### Table of formation energy and density of states near the Fermi level for crystals that contain platinum

This page lists the formation energy and density of states near the Fermi level of 9 crystals that contain platinum. I calculated all values with PBEsol in Quantum ESPRESSO.

```
crystal         structure  formation energy (eV/atom)  DOS within 0.2 eV of the Fermi level (states/eV per atom)
MnCoNi5Pt            Pmmm                      -0.040                                                      1.271
CuPt                 Pmmn                      -0.086                                                      0.801
Fe2CoNi2Pt3          Cmmm                      -0.167                                                      0.642
Ni2AuPtSi4             Pm                      -0.397                                                      0.385
Al3CoNi3Pt             Pm                      -0.531                                                      0.589
ZrPtSi2            Pmc2_1                      -0.662                                                      0.498
YPt6B2             P6/mmm                      -0.678                                                      0.291
NiPt2RuSi4             Pm                      -0.683                                                      0.358
Pt2Si        antifluorite                      -0.733                                                      0.577
```

- Sorting by density of states near the Fermi level puts the crystals roughly, but not exactly, in order of rising formation energy.
- One case against the trend: for Pt2Si the density of states near the Fermi level is 0.577 states/eV per atom and the formation energy is -0.733 eV/atom, for Ni2AuPtSi4 the density of states near the Fermi level is 0.385 states/eV per atom and the formation energy is -0.397 eV/atom. The higher density of states near the Fermi level here comes with the lower formation energy.
- Of all entries, MnCoNi5Pt has the highest density of states near the Fermi level, at 1.271 states/eV per atom, and YPt6B2 has the lowest, at 0.291 states/eV per atom.
- Of the entries, 3 contain cobalt. Their mean density of states near the Fermi level is 0.834 states/eV per atom, while the other crystals come to 0.485 states/eV per atom.

Keep in mind that some of these crystals exist only on paper. Whether all of them can be made is not something these calculations show.